## Computed effective hole mass and band gap for a set of crystals that contain magnesium

For each of the 14 crystals that contain magnesium below, the effective hole mass and band gap were calculated with LDA, using GPAW 26.7.0. The crystal structures were relaxed beforehand with PBEsol.

| crystal | hole mass (mₑ) | band gap (eV) |
|---|---|---|
| MgAl2O4 (spinel) | 2.63 | 5.24 |
| Ba2MgI2Cl4 (I4/mmm) | 1.23 | 3.37 |
| MgCN2 (R-3m) | 1.17 | 3.60 |
| Mg2SiSnN4 (Pc) | 1.12 | 2.39 |
| MgCd2C3N6 (C2/m) | 0.86 | 2.36 |
| MgPb2Br6 (P-31m) | 0.56 | 1.99 |
| MgSnPbBr6 (P312) | 0.53 | 1.64 |
| Mg4CI4 (I4/mmm) | 0.51 | 0.36 |
| MgSn2Br6 (P-31m) | 0.51 | 1.49 |
| MgMoN2 (P6_3/mmc) | 0.41 | 0.72 |
| MgPbS2 (Pmmn) | 0.37 | 1.06 |
| MgZnCdTe3 (P6_3mc) | 0.24 | 0.86 |
| BaMg2Sb2 (P-3m1) | 0.21 | 0.80 |
| BaMg2Bi2 (P-3m1) | 0.11 | 0.56 |

Where the effective hole mass is larger, the band gap is usually larger too, although the relation is not strict. Mg4CI4 does not follow this pattern: its effective hole mass is larger than that of MgZnCdTe3 (0.51 mₑ against 0.24 mₑ), yet its band gap is smaller (0.36 eV against 0.86 eV). In terms of effective hole mass, MgAl2O4 comes top with 2.63 mₑ and BaMg2Bi2 bottom with 0.11 mₑ.

The band gaps here come from LDA, which usually underestimates them compared with measurement.